# Calculated density of states near the Fermi level and maximum shift of a host atom for point defects in crystals that contain bismuth

For 15 point defects in crystals that contain bismuth, the density of states near the Fermi level and maximum shift of a host atom were calculated with r2SCAN using the unnamed plane-wave code, and the results are collected in the table below.

```
crystal     crystal structure                                             defect  DOS within 0.4 eV of the Fermi level (states/eV per atom)  max. shift of a host atom (Å)
NiBi                NiAs type                       Ni vacancy, cell of 31 atoms                                                       0.61                          0.038
La4Cu3Bi8               P-4m2         Cu vacancy (site 2 of 3), cell of 29 atoms                                                       0.40                          0.081
Nb6BiSb                  Pm-3                       Nb vacancy, cell of 31 atoms                                                       0.63                          0.098
Mg2BiO4                spinel                Bi-on-Mg antisite, cell of 28 atoms                                                       0.20                          0.103
Li4CuAgBi2                R3m                Li-on-Ag antisite, cell of 32 atoms                                                       0.04                          0.104
GaBi              zinc blende                  Cu interstitial, cell of 33 atoms                                                       0.12                          0.124
CuBi                NiAs type                Cu-on-Bi antisite, cell of 32 atoms                                                       0.38                          0.135
PtBi2                    P31m         Bi vacancy (site 3 of 3), cell of 26 atoms                                                       0.42                          0.173
IrBiO4                   C2/c                Bi-on-Ir antisite, cell of 36 atoms                                                       0.49                          0.229
InBiSbAs                  R3m                Bi-on-As antisite, cell of 28 atoms                                                       0.52                          0.229
Ag4SnBi                 F-43m                       Ag vacancy, cell of 23 atoms                                                       0.35                          0.332
La2BiTe              I4_1/amd                  La interstitial, cell of 33 atoms                                                       0.58                          0.348
AlGaBi2                  P3m1                       Al vacancy, cell of 35 atoms                                                       0.23                          0.368
Ag3BiTe4                 C2/m  Bi-on-Ag antisite (site 2 of 2), cell of 24 atoms                                                       0.38                          0.380
Ba6Bi3O2               I4/mmm                        O vacancy, cell of 32 atoms                                                       0.46                          0.387
```

Of the crystals listed, the O vacancy in Ba6Bi3O2 has the largest maximum shift of a host atom, at 0.387 Å, and the Ni vacancy in NiBi the smallest maximum shift of a host atom, at 0.038 Å. No clear relationship between the maximum shift of a host atom and the density of states near the Fermi level emerges from this table. The 3 crystals that contain copper have a mean maximum shift of a host atom of 0.107 Å, against 0.234 Å for the rest.